**Computed values of maximum shift of a host atom, maximum atomic spin moment and outward shift of the neighbours for manganese vacancies**

Every value in the table below is a calculated one: the unnamed code was used with r2SCAN to obtain the maximum shift of a host atom, maximum atomic spin moment and outward shift of the neighbours of 7 manganese vacancies.

```
crystal	crystal structure	defect	max. shift of a host atom (Å)	max. spin moment of an atom (μB)	mean outward shift of neighbours (Å)
MnPt7	Fm-3m	Mn vacancy, cell of 31 atoms	0.029	4.3	-0.03
MnPt5P	P4/mmm	Mn vacancy, cell of 27 atoms	0.042	4.3	-0.02
MnSnO3	R-3	Mn vacancy, cell of 39 atoms	0.224	4.1	0.15
MnCr2O4	spinel	Mn vacancy (site 2 of 2), cell of 27 atoms	0.100	3.9	0.10
Li2MnN2	P-3m1	Mn vacancy, cell of 44 atoms	0.254	2.7	0.15
Mn2ZnO6	P-31m	Mn vacancy, cell of 26 atoms	0.304	2.4	0.11
MnHgO3	cubic perovskite	Mn vacancy, cell of 39 atoms	0.207	2.3	0.09
```

A larger maximum shift of a host atom and a smaller maximum atomic spin moment tend to go together in these crystals, even if not every crystal fits the pattern. The Mn vacancy in Li2MnN2 and the Mn vacancy in MnHgO3 are an example that does not fit. Although the maximum shift of a host atom of the Mn vacancy in Li2MnN2 is larger (0.254 Å, versus 0.207 Å for the Mn vacancy in MnHgO3), its maximum atomic spin moment is larger (2.7 μB, versus 2.3 μB).